Below are the degree of spin polarisation near the Fermi level, net spin moment per atom and density of states near the Fermi level of 7 crystals of space group F-43m. The values come from PBEsol calculations done in VASP, not from measurement. We did not relax the structures with the same method: that step was done with PBE. Whether all of these crystals can be made is not something these calculations answer. Some of them exist only on paper.

| crystal | degree of spin polarisation (%) | net moment per atom (μB) | DOS within 0.2 eV of the Fermi level (states/eV per atom) |
|---|---|---|---|
| MnAlNiSi | 37.13 | 0.08 | 0.566 |
| BaSrTiRuO6 | 61.36 | 0.20 | 0.276 |
| BaSrHfRuO6 | 90.05 | 0.20 | 0.273 |
| MnAlPtSn | 27.56 | 0.95 | 0.554 |
| ScTi4Ta | 0.19 | 1.05 | 1.676 |
| MnAlCoSn | 49.19 | 1.07 | 0.633 |
| TiCrCo4 | 9.33 | 1.15 | 1.534 |

As a rule, the density of states near the Fermi level tends to be lower where the degree of spin polarisation near the Fermi level is higher. Compare MnAlCoSn and MnAlPtSn: MnAlCoSn has a higher degree of spin polarisation near the Fermi level, 49.19 % against 27.56 %, and still its density of states near the Fermi level of 0.633 states/eV per atom is higher than the 0.554 states/eV per atom of MnAlPtSn. The highest density of states near the Fermi level belongs to ScTi4Ta, at 1.676 states/eV per atom. The lowest belongs to BaSrHfRuO6, at 0.273 states/eV per atom. The mean density of states near the Fermi level is 1.162 states/eV per atom among the 3 crystals that contain titanium and 0.506 states/eV per atom among all others.